We calculated the volume per atom and density of states near the Fermi level of 10 crystals of space group I4/mmm with PBEsol, using Quantum ESPRESSO, and the results are given below. The mean atomic mass needed no calculation beyond the formula.

```
crystal       volume per atom (Å³)  DOS within 0.2 eV of the Fermi level (states/eV per atom)  mean atomic mass (u)
TiH2                         6.955                                                      0.380                  16.6
Cr2Al                       12.191                                                      0.856                  43.7
Sr2Ti2As2OF2                17.205                                                      0.412                  52.8
ZrNb2CN2                    11.152                                                      0.399                  52.8
Ba2Ni2S2OF2                 16.228                                                      0.555                  56.7
HfH2                         8.463                                                      0.165                  60.2
AlMo2                       15.166                                                      0.807                  73.0
Mn2TlS2                     17.164                                                      0.825                  75.7
Sc3Pb                       22.776                                                      1.412                  85.5
ZrHf4N5                     11.452                                                      0.305                  87.5
```

On the whole, the volume per atom rose with the density of states near the Fermi level, though not in every case. This did not hold for Cr2Al and Sr2Ti2As2OF2. Cr2Al had a higher density of states near the Fermi level (0.856 states/eV per atom, against 0.412 states/eV per atom for Sr2Ti2As2OF2), and yet its volume per atom was smaller: 12.191 Å³ against 17.205 Å³. Sc3Pb had the highest density of states near the Fermi level, 1.412 states/eV per atom, and HfH2 the lowest, 0.165 states/eV per atom.